Here we gather the calculated density, minimum direct gap and lattice parameter a of 13 crystals of space group P4/nmm. Every value was obtained with PBE+D3(BJ) using CP2K 2026.2.

```
crystal,density (g/cm³),minimum direct gap (eV),a (Å)
BaO,5.93,3.0,4.7301
BaBrF,5.04,5.2,4.5514
BaClF,4.52,5.4,4.4010
AgI,6.43,1.3,4.3952
NaMgAs,3.02,1.1,4.3510
Ca2TeSe,4.19,1.5,4.3240
SrBrF,4.69,5.1,4.2484
LaIO,6.01,3.7,4.1580
ZnSe,5.47,1.6,4.0770
LaAgSO,6.64,1.4,4.0689
LaBiS2O,6.25,0.9,4.0419
ZnPbO2,6.98,1.0,4.0393
CuBr,5.56,0.9,3.8110
```

- Of all the crystals in the table, BaO has the largest lattice parameter a, at 4.7301 Å, whereas CuBr has the smallest lattice parameter a, at 3.8110 Å.
- A general trend links the two properties, in that a larger lattice parameter a usually comes with a larger minimum direct gap.
- Compare AgI with LaIO: AgI has the larger lattice parameter a, 4.3952 Å against 4.1580 Å, while its minimum direct gap of 1.3 eV is smaller than the 3.7 eV of LaIO.
- Likewise, NaMgAs has a larger lattice parameter a than ZnSe, at 4.3510 Å compared with 4.0770 Å, and yet the minimum direct gap of NaMgAs (1.1 eV) is smaller than that of ZnSe (1.6 eV).
- Among the crystals in the table, 3 contain barium. Their mean lattice parameter a is 4.5608 Å, whereas the mean for the others is 4.1515 Å.
- Although BaClF and AgI hardly differ in lattice parameter a (4.4010 Å and 4.3952 Å), they are clearly apart in minimum direct gap, the values being 5.4 eV for BaClF and 1.3 eV for AgI.